Entropy at 298 K, formation energy, density and elastic constant C12 in crystals that contain zirconium from calculations

For 15 crystals that contain zirconium, the entropy at 298 K, formation energy, density and elastic constant C12 were calculated with PBEsol. The calculations were done in VASP. The table shows the results.

| crystal | structure | entropy at 298 K (J/(K·mol of atoms)) | formation energy (eV/atom) | density (g/cm³) | C12 (GPa) |
|---|---|---|---|---|---|
| ZrSnSe4 | I-4 | 45 | -0.575 | 4.79 | 7.1 |
| Zr3Hg | Pm-3n | 38 | -0.267 | 9.35 | 57.1 |
| ZrAg | P4/nmm | 38 | -0.152 | 8.53 | 101.0 |
| ZrPd2Si2 | I4/mmm | 30 | -0.870 | 7.69 | 138.4 |
| ZrNi2Si2 | I4/mmm | 24 | -0.901 | 6.55 | 112.4 |
| ZrFe2Si2 | I4/mmm | 23 | -0.749 | 6.41 | 133.5 |
| ZrCo2Si2 | I4/mmm | 23 | -0.893 | 6.70 | 132.5 |
| ZrNbC | R3m | 22 | -0.573 | 7.15 | 115.7 |
| ZrO2 | I4_1/amd | 19 | -3.518 | 4.80 | 108.3 |
| Zr2TiN3 | I4/mmm | 19 | -1.909 | 6.79 | 215.6 |
| Zr2TaC3 | I4/mmm | 18 | -0.860 | 9.15 | 171.4 |
| Zr2HfC3 | I4/mmm | 18 | -0.964 | 8.74 | 149.3 |
| Zr3HfC4 | Pm-3m | 17 | -0.956 | 8.24 | 107.3 |
| ZrTi3N4 | Pm-3m | 17 | -1.888 | 6.01 | 113.9 |
| YZr3B8 | P6/mmm | 12 | -0.962 | 5.93 | 47.1 |

The table spans values of the entropy at 298 K from 12 J/(K·mol of atoms) to 45 J/(K·mol of atoms). The top value is found for ZrSnSe4. The bottom value is found for YZr3B8. In most cases, a higher entropy at 298 K goes with a higher formation energy. The trend does not hold for ZrPd2Si2 and ZrNbC. ZrPd2Si2 has an entropy at 298 K of 30 J/(K·mol of atoms), while ZrNbC has 22 J/(K·mol of atoms). However, ZrPd2Si2 has a formation energy of -0.870 eV/atom, which is lower than the -0.573 eV/atom of ZrNbC. ZrO2 and Zr3HfC4 also do not follow the tendency. Of the two, ZrO2 has the higher entropy at 298 K, 19 J/(K·mol of atoms) compared with 17 J/(K·mol of atoms). Its formation energy, however, is lower. It is -3.518 eV/atom for ZrO2 and -0.956 eV/atom for Zr3HfC4.